# A look at maximum atomic spin moment, density of states near the Fermi level and degree of spin polarisation near the Fermi level in crystals that contain ruthenium

For 13 crystals that contain ruthenium, the maximum atomic spin moment, density of states near the Fermi level and degree of spin polarisation near the Fermi level listed here come from calculations with LAK, carried out in VASP 6.6.1. The crystal structures used here had previously been brought to equilibrium with PBE.

| crystal | max. spin moment of an atom (μB) | DOS within 0.2 eV of the Fermi level (states/eV per atom) | degree of spin polarisation (%) |
|---|---|---|---|
| FeRu (R-3m) | 3.130 | 1.08 | 0.06 |
| CoRu (Cmme) | 2.157 | 1.00 | 27.13 |
| FeRu (CsCl type) | 3.222 | 0.98 | 84.90 |
| CoRu2 (CdI2 type) | 2.102 | 0.93 | 10.51 |
| Co3NiRu4 (P4/mmm) | 2.238 | 0.76 | 41.66 |
| Co7Ru (Cmm2) | 1.915 | 0.69 | 64.20 |
| FeRu (Cmmm) | 3.160 | 0.57 | 18.59 |
| BaRu2PbO6 (Imm2) | 1.420 | 0.29 | 83.74 |
| BaSrRu2O6 (Imm2) | 1.434 | 0.28 | 81.96 |
| NaLaRu2O6 (I-42m) | 1.405 | 0.27 | 97.51 |
| ZrRuPb2O6 (R3m) | 1.511 | 0.25 | 100.00 |
| Sr2TiRuO6 (I4/m) | 1.424 | 0.23 | 100.00 |
| Sr2RuO4 (I4/mmm) | 1.396 | 0.18 | 98.62 |

- Broadly speaking, a higher density of states near the Fermi level goes hand in hand with a larger maximum atomic spin moment in this table.
- Not every crystal follows suit. Although CoRu exceeds FeRu (Cmmm) in density of states near the Fermi level, with 1.00 states/eV per atom against 0.57 states/eV per atom, its maximum atomic spin moment of 2.157 μB is smaller than that of FeRu (Cmmm), which is 3.160 μB.
- At one end of the range stands FeRu (CsCl type), whose maximum atomic spin moment of 3.222 μB is the largest here. At the other end is Sr2RuO4, with 1.396 μB.

These calculations say nothing about whether each crystal can be made in practice, and a few of them have so far existed only on paper.